## Calculated elastic constant C11, elastic constant C13 and lattice parameter a of crystals of space group P3m1 that contain carbon

The calculations used PET-OMAD-S in UPET and cover 13 crystals of space group P3m1 that contain carbon. For each, the table gives the elastic constant C11, elastic constant C13 and lattice parameter a.

```
crystal	C11 (GPa)	C13 (GPa)	a (Å)
Si5GeC4	326	17.06	3.04
Si2SnPbC2	179	28.41	3.26
ZrSi3Ge3C	154	59.28	3.82
Si2GeSnC2	198	66.80	3.48
MoSi3C4	383	107.74	3.08
ZrTa2MoC2	382	127.71	3.11
HfTi2SiC4	240	134.98	3.37
TaNb4CN4	508	157.27	2.95
Ta2NbCN2	511	163.64	2.95
Hf2VCN2	448	164.85	3.14
HfW5CN5	382	190.28	3.21
HfVWC3	516	192.08	3.10
WMoC	420	215.88	3.03
```

- A mean lattice parameter a of 3.45 Å is found for the 3 crystals that contain germanium, while the other crystals average 3.12 Å.
- Crystals with a higher elastic constant C11 tend to have a smaller lattice parameter a.
- Hf2VCN2 and Si5GeC4 run against this tendency. Hf2VCN2 has the higher elastic constant C11 of the two (448 GPa against 326 GPa), yet its lattice parameter a is larger (3.14 Å against 3.04 Å).